# Crystals of three elements: densities of states near the Fermi level

We calculated densities of states near the Fermi level for 10 crystals of three elements with PW91, running Elk 10.4.9. The values follow. Relaxation of the structures was done earlier, with PBEsol. The mean atomic mass is not a calculated result but follows from the formula.

```
crystal                mean atomic mass (u)  DOS within 0.2 eV of the Fermi level (states/eV per atom)
GePb2C (P-4m2)                       124.76                                                      0.348
MgAuSn (half-Heusler)                113.33                                                      0.343
AgPdSn2 (P-3m1)                      112.93                                                      0.355
HfWC2 (P4/mmm)                        96.59                                                      0.351
SrZn2Sb2 (P-3m1)                      92.38                                                      0.038
TaSiC2 (P6_3mc)                       58.26                                                      0.343
ZrMoN2 (P-6m2)                        53.80                                                      0.523
TiSiGe (Fdd2)                         49.53                                                      0.364
SrAlSi (P-6m2)                        47.56                                                      0.409
Ca3SiN (Pm-3m)                        32.47                                                      0.756
```

The density of states near the Fermi level is highest for Ca3SiN and lowest for SrZn2Sb2. A higher density of states near the Fermi level tends to go with a lower mean atomic mass, with some exceptions. The tendency fails for GePb2C and SrZn2Sb2: density of states near the Fermi level 0.348 states/eV per atom against 0.038 states/eV per atom, mean atomic mass 124.76 u against 92.38 u. The crystal with the higher density of states near the Fermi level, GePb2C, has the higher mean atomic mass. GePb2C and TaSiC2 match in density of states near the Fermi level (0.348 states/eV per atom against 0.343 states/eV per atom) but not in mean atomic mass (124.76 u against 58.26 u).